How crystals of two elements compare: bulk modulus, density, mean nearest-neighbour distance and shear modulus

This table covers 13 crystals of two elements. Its columns show the bulk modulus, density, mean nearest-neighbour distance and shear modulus. Each value is the result of a calculation with rigid-ion Morse, done in LAMMPS.

| crystal | structure | bulk modulus (GPa) | density (g/cm³) | mean nearest-neighbour distance (Å) | shear modulus (GPa) |
|---|---|---|---|---|---|
| SnO2 | fluorite | 233 | 7.7 | 2.1962 | 99.45 |
| ZnO | rock salt | 191 | 7.5 | 2.0842 | 114.19 |
| Sc2O3 | R-3 | 165 | 3.7 | 2.0755 | 88.84 |
| SnO2 | I4_1/amd | 168 | 6.3 | 2.0295 | 67.05 |
| MgO | P6_3/mmc | 134 | 3.0 | 2.0244 | 40.75 |
| MgO | Pm-3n | 94 | 2.2 | 1.9965 | 20.28 |
| ZnO | zinc blende | 152 | 5.8 | 1.9635 | 37.99 |
| TiO2 | Pbca | 209 | 4.1 | 1.9155 | 109.96 |
| GeO2 | C2/m | 222 | 5.9 | 1.8557 | 111.95 |
| GeO2 | Pbcn | 278 | 6.2 | 1.8482 | 139.81 |
| Al2O3 | R-3c | 275 | 4.1 | 1.8163 | 134.82 |
| TiO2 | Fd-3m | 92 | 1.9 | 1.7831 | 25.01 |
| SiO2 | Fd-3m | 131 | 2.0 | 1.6061 | 53.03 |

Sort the crystals by bulk modulus, and the shear modulus mostly climbs along with it. Not every crystal fits. SnO2 (fluorite) has a higher bulk modulus than ZnO (rock salt), 233 GPa against 191 GPa. Yet its shear modulus is lower, 99.45 GPa against 114.19 GPa. ZnO (zinc blende) and SiO2 also go against the trend. ZnO (zinc blende) has the higher bulk modulus, 152 GPa against 131 GPa. Yet its shear modulus is lower, at 37.99 GPa against 53.03 GPa. At the top for shear modulus stands GeO2 (Pbcn), with 139.81 GPa. At the bottom stands MgO (Pm-3n), with 20.28 GPa.